Using Quantum ESPRESSO 7.5 with PBE, we computed formation energy, volume per atom and density for 13 crystals that contain copper. The values follow.

\begin{tabular}{lrrr}
\hline
crystal & formation energy (eV/atom) & volume per atom (Å³) & density (g/cm³) \\
\hline
AlCu5 (P2/m) & -0.09 & 12.36 & 7.72 \\
NiCu2Ag (P4/mmm) & 0.14 & 13.05 & 9.34 \\
CoCuSiGe (Pmn2\_1) & -0.12 & 13.31 & 6.96 \\
NiCu2Hg (P4/mmm) & 0.13 & 13.83 & 11.59 \\
Al2Cu3Ag3 (R-3m) & -0.04 & 14.99 & 7.87 \\
Zn3CuAg (P3m1) & 0.01 & 16.20 & 7.53 \\
Ba2CuSb2O6 (I4/mmm) & -1.50 & 16.71 & 6.12 \\
LaCu2Ge2 (I4/mmm) & -0.56 & 18.39 & 7.43 \\
Cu2SeS (P3m1) & -0.14 & 18.65 & 5.30 \\
CuAgCl2 (P4/mmm) & -0.29 & 19.73 & 5.10 \\
Cr2CuSe4 (spinel) & -0.48 & 20.07 & 5.71 \\
KZrCuS3 (Cmcm) & -1.29 & 22.02 & 3.65 \\
LiCuHgI4 (P222) & -0.64 & 36.45 & 5.07 \\
\hline
\end{tabular}

Broadly, a crystal with a higher density has a smaller volume per atom. Compared with AlCu5, NiCu2Hg has a higher density (11.59 g/cm³, 7.72 g/cm³) and still a larger volume per atom (13.83 Å³, 12.36 Å³). NiCu2Hg has the larger volume per atom, yet it is denser than AlCu5. This is because its atoms are heavier on average (97 u against 57 u).